The density, formation energy and maximum zone-centre phonon frequency without LO shift of 11 crystals of space group C2 that contain tin were computed with PET-OMat-S in UPET. The table collects the results.

<table>
<tr><th>crystal</th><th>density (g/cm³)</th><th>formation energy (eV/atom)</th><th>max. phonon at Γ, no LO shift (cm⁻¹)</th></tr>
<tr><td>Ge7SnPb6</td><td>6.741</td><td>0.23</td><td>192.9</td></tr>
<tr><td>Ge3Sn3N8</td><td>6.035</td><td>0.14</td><td>783.6</td></tr>
<tr><td>Si3Ge5Sn2</td><td>4.600</td><td>0.05</td><td>374.7</td></tr>
<tr><td>Sn9Pb</td><td>7.306</td><td>0.04</td><td>121.2</td></tr>
<tr><td>CuAuSn4Pb4</td><td>9.425</td><td>-0.01</td><td>143.4</td></tr>
<tr><td>Au9HgSn2</td><td>15.762</td><td>-0.03</td><td>131.0</td></tr>
<tr><td>In4CuAuSn4</td><td>7.911</td><td>-0.06</td><td>153.0</td></tr>
<tr><td>In2CoAuSn6</td><td>8.164</td><td>-0.08</td><td>190.5</td></tr>
<tr><td>In4NiAuSn4</td><td>8.098</td><td>-0.11</td><td>173.8</td></tr>
<tr><td>Zn2Sn2As3P</td><td>5.076</td><td>-0.19</td><td>304.9</td></tr>
<tr><td>TiSn3Se2S6</td><td>4.294</td><td>-0.54</td><td>324.5</td></tr>
</table>

The density is highest for Au9HgSn2 and lowest for TiSn3Se2S6. The maximum zone-centre phonon frequency without LO shift tends to be lower in crystals whose density is higher. An exception is In2CoAuSn6. Its density is higher than that of Sn9Pb (8.164 g/cm³ against 7.306 g/cm³), but its maximum zone-centre phonon frequency without LO shift is higher: 190.5 cm⁻¹ against 121.2 cm⁻¹. Averaged over the 5 crystals that contain gold, the density is 9.872 g/cm³. The other crystals average 5.675 g/cm³.